Results for point defects in crystals that contain aluminium: density of states near the Fermi level, distance to the site's neighbours and change in volume per atom

Below are 11 point defects in crystals that contain aluminium with their density of states near the Fermi level, distance to the site's neighbours and change in volume per atom. All values were calculated with PBE in VASP 6.6.1.

| crystal | crystal structure | defect | DOS within 0.4 eV of the Fermi level (states/eV per atom) | mean distance to neighbours (Å) | change in volume (%) |
|---|---|---|---|---|---|
| AlFe3 | Fm-3m | Ni-doped, cell of 32 atoms | 1.00 | 2.48 | -0.121 |
| NbAl2Ni | I-4m2 | Zn-doped, cell of 36 atoms | 0.81 | 2.74 | -0.163 |
| V4AlC3 | P6_3/mmc | 16.7% B | 0.42 | 2.13 | 0.888 |
| Al4Ni3Pt | P4/mmm | Cu-doped, cell of 32 atoms | 0.38 | 2.56 | 0.630 |
| Al3Ni | R-3m | 3.7% Cd | 0.35 | 2.66 | 1.308 |
| AlW2Si3 | P4mm | Sn-doped, cell of 24 atoms | 0.34 | 2.77 | 2.716 |
| ScAl3 | P4/mmm | 4.17% Ge, −1.5% biaxial strain in the (001) plane | 0.34 | 2.89 | 0.310 |
| Al2AgPd | Heusler | 12.5% Si | 0.25 | 2.76 | 0.569 |
| MgAlAu2 | P6_3/mmc | Sn-doped, cell of 32 atoms | 0.23 | 2.81 | 1.667 |
| SrAl2Si2 | P-3m1 | Sn-doped, cell of 30 atoms | 0.16 | 2.67 | 1.412 |
| AlGa5P2N4 | P3m1 | 25% O | 0.13 | 2.08 | 3.410 |

AlGa5P2N4 with 25% O has the largest change in volume per atom in the table, at 3.410 %, and Zn-doped NbAl2Ni the smallest, at -0.163 %. Broadly, the larger the change in volume per atom, the lower the density of states near the Fermi level, though the rule is not strict. The trend breaks down for V4AlC3 with 16.7% B and ScAl3 with 4.17% Ge. Although V4AlC3 with 16.7% B has the larger change in volume per atom of the two (0.888 % and 0.310 %), its density of states near the Fermi level is higher than that of ScAl3 with 4.17% Ge (0.42 states/eV per atom and 0.34 states/eV per atom). There's a further case with Al3Ni with 3.7% Cd and Al2AgPd with 12.5% Si. Of the two, Al3Ni with 3.7% Cd has the larger change in volume per atom, 1.308 % compared with 0.569 %, but its density of states near the Fermi level of 0.35 states/eV per atom is higher than the 0.25 states/eV per atom of Al2AgPd with 12.5% Si.